Results for tantalum vacancies: outward shift of the neighbours, defect formation energy and maximum shift of a host atom

This table holds outward shift of the neighbours, defect formation energy and maximum shift of a host atom of 9 tantalum vacancies, each computed with PBE using the unnamed plane-wave code.

| crystal | crystal structure | defect | mean outward shift of neighbours (Å) | defect formation energy (eV) | max. shift of a host atom (Å) |
|---|---|---|---|---|---|
| Ta3Nb2C5 | R-3m | Ta vacancy (site 1 of 2), cell of 39 atoms | 0.04 | 4.2 | 0.10 |
| TaAsBr | – | Ta vacancy, sheet, cell of 35 atoms | 0.00 | 0.9 | 0.16 |
| ZrTa3C4 | P2_1/m | Ta vacancy (site 2 of 3), cell of 31 atoms | 0.07 | 4.8 | 0.11 |
| TaV2 | cubic Laves | Ta vacancy, cell of 23 atoms | 0.05 | 5.4 | 0.08 |
| HfTaC2 | R-3m | Ta vacancy, cell of 27 atoms | 0.10 | 6.0 | 0.11 |
| Sc5Ta5Ge6 | Pm | Ta vacancy (site 1 of 4), cell of 31 atoms | -0.08 | 1.7 | 0.18 |
| Ti2TaVSi4 | Pmm2 | Ta vacancy, cell of 31 atoms | -0.03 | 1.6 | 0.35 |
| TaNbCN | Pmm2 | Ta vacancy (next to 4 C and 2 N), cell of 31 atoms | 0.15 | 4.2 | 0.18 |
| Ta3NbN4 | Cmm2 | Ta vacancy (site 1 of 2), cell of 31 atoms | 0.11 | 3.3 | 0.14 |

The defect formation energy tends to fall as the maximum shift of a host atom rises, with some exceptions. The Ta vacancy in ZrTa3C4 and the Ta vacancy in Ta3Nb2C5 run against this: the Ta vacancy in ZrTa3C4 has the larger maximum shift of a host atom (0.11 Å against 0.10 Å), yet its defect formation energy is higher, 4.8 eV against 4.2 eV. Of all entries, the Ta vacancy in Ti2TaVSi4 has the largest maximum shift of a host atom at 0.35 Å, while the Ta vacancy in TaV2 has the smallest at 0.08 Å.

All defects are taken as neutral. Energies refer to exchange of atoms with the pure elements.